**The band gaps of crystals of space group Cm**

For 13 crystals of space group Cm I calculated the band gaps with r2SCAN, using GPAW, and the following table sets out the results. For the structures I relied on a prior relaxation with PBEsol, a separate method from the one behind these numbers. The mean atomic mass in the table is not a result of the calculations. It follows directly from the formula.

```
crystal        mean atomic mass (u)  band gap (eV)
Ge2Sb2Te5                     114.1            0.0
Nb3W3C5                        80.9            0.0
AlWB3                          48.7            0.0
Si4Ge3SnPbC3                   57.7            0.0
AlIn2B3As6                     61.5            0.3
MgZn2Cd2HgO6                   56.4            0.4
Al2GaSb2As                     73.7            0.7
Y3Sc2InN6                      46.3            1.0
Zn4S3O                         46.7            1.2
Al3GaIn2As3P3                  58.2            1.8
Al3Ga3AsP5                     43.3            1.8
Al2AsP                         40.0            2.1
Al2GaN3                        27.6            3.9
```

If I compare two crystals from the table, the one with the larger band gap more often than not has the lower mean atomic mass. Compare Al2GaSb2As and AlWB3. The band gap is 0.7 eV for Al2GaSb2As and 0.0 eV for AlWB3, the mean atomic mass 73.7 u and 48.7 u. Here the crystal with the larger band gap has the higher mean atomic mass, contrary to the trend. Al3GaIn2As3P3 and Y3Sc2InN6 break the tendency too. I get a larger band gap for Al3GaIn2As3P3 (1.8 eV, compared with 1.0 eV for Y3Sc2InN6), but the mean atomic mass of Al3GaIn2As3P3 is higher, at 58.2 u compared with 46.3 u.